### Computed net spin moments per atom in crystals of space group P4/mmm that contain oxygen

The net spin moments per atom shown below were computed for 16 crystals of space group P4/mmm that contain oxygen using HSE06 in the unnamed plane-wave code. The crystal structures entering these calculations had been relaxed with PBEsol in a prior step. The column for mean atomic mass is derived from the chemical formula rather than from the calculations.

| crystal | net moment per atom (μB) | mean atomic mass (u) |
|---|---|---|
| Sr2HfRuO6 | 0.10 | 55 |
| Ba2TiRuO6 | 0.10 | 52 |
| Ba2TaRuO6 | 0.11 | 65 |
| La2AlFeO6 | 0.15 | 46 |
| RuWO5 | 0.16 | 52 |
| Sr2TiCrO6 | 0.20 | 37 |
| Ba2CrNiO6 | 0.21 | 48 |
| Ru2SnPb3O9 | 0.27 | 72 |
| Ba2RuPbO6 | 0.30 | 68 |
| Ca2TiFeO6 | 0.40 | 28 |
| Ba2VMnO6 | 0.40 | 48 |
| TiFePb2O6 | 0.40 | 61 |
| TaFePb2O6 | 0.50 | 75 |
| Sr3MgFe2O6 | 0.67 | 41 |
| Sr3Fe2CoO6 | 0.84 | 44 |
| FePbO2 | 1.00 | 74 |

For these crystals, the net spin moment per atom and the mean atomic mass appear to vary independently of one another. The mean net spin moment per atom is 0.57 μB among the 7 crystals that contain iron and 0.21 μB among the remaining ones.